Calculated values of density, effective electron mass and band gap for crystals that contain cadmium

For 17 crystals that contain cadmium, the table gives the density, effective electron mass and band gap as we calculate them with LDA, using SIESTA.

```json
[
  {"crystal": "Mg5CdSe4S2", "structure": "Cm", "density (g/cm³)": 3.410, "electron mass (mₑ)": 0.186, "band gap (eV)": 2.43},
  {"crystal": "Mg3CdO4", "structure": "Amm2", "density (g/cm³)": 3.899, "electron mass (mₑ)": 0.297, "band gap (eV)": 1.74},
  {"crystal": "Mg3CdO4", "structure": "Cm", "density (g/cm³)": 4.310, "electron mass (mₑ)": 0.294, "band gap (eV)": 1.38},
  {"crystal": "CdZnS2", "structure": "Cm", "density (g/cm³)": 4.701, "electron mass (mₑ)": 0.146, "band gap (eV)": 1.57},
  {"crystal": "MgCd2Se2S", "structure": "P2_1", "density (g/cm³)": 4.726, "electron mass (mₑ)": 0.132, "band gap (eV)": 1.49},
  {"crystal": "Zn2Cd4SeS5", "structure": "P3m1", "density (g/cm³)": 4.966, "electron mass (mₑ)": 0.114, "band gap (eV)": 0.76},
  {"crystal": "Mg2CdHg2S5", "structure": "I-4m2", "density (g/cm³)": 5.038, "electron mass (mₑ)": 0.134, "band gap (eV)": 1.03},
  {"crystal": "MgCd2Te3", "structure": "I-4m2", "density (g/cm³)": 5.287, "electron mass (mₑ)": 0.096, "band gap (eV)": 1.25},
  {"crystal": "Cd5TeSe2S2", "structure": "Imm2", "density (g/cm³)": 5.555, "electron mass (mₑ)": 0.064, "band gap (eV)": 0.33},
  {"crystal": "Cd4Pb2SeS5", "structure": "P3m1", "density (g/cm³)": 5.561, "electron mass (mₑ)": 0.793, "band gap (eV)": 0.82},
  {"crystal": "ZnCd3Se4", "structure": "Cm", "density (g/cm³)": 5.722, "electron mass (mₑ)": 0.060, "band gap (eV)": 0.65},
  {"crystal": "Mg2CdHg2Se5", "structure": "I-4m2", "density (g/cm³)": 5.790, "electron mass (mₑ)": 0.062, "band gap (eV)": 0.50},
  {"crystal": "CdPbSeS", "structure": "P3m1", "density (g/cm³)": 5.796, "electron mass (mₑ)": 0.365, "band gap (eV)": 0.85},
  {"crystal": "Cd3Te2Se", "structure": "Imm2", "density (g/cm³)": 5.964, "electron mass (mₑ)": 0.052, "band gap (eV)": 0.54},
  {"crystal": "BeCd2HgSe4", "structure": "Pmm2", "density (g/cm³)": 6.385, "electron mass (mₑ)": 0.068, "band gap (eV)": 0.46},
  {"crystal": "BeCd2HgTe4", "structure": "Pmm2", "density (g/cm³)": 6.537, "electron mass (mₑ)": 0.073, "band gap (eV)": 0.72},
  {"crystal": "Cd2HgF6", "structure": "C2/m", "density (g/cm³)": 7.764, "electron mass (mₑ)": 0.343, "band gap (eV)": 2.14}
]
```

The band gap tends to rise with the effective electron mass: where the effective electron mass is larger, the band gap is mostly larger too. Cd4Pb2SeS5 and CdZnS2 go against this tendency: Cd4Pb2SeS5 has the larger effective electron mass (0.793 mₑ against 0.146 mₑ), yet its band gap is smaller, 0.82 eV against 1.57 eV.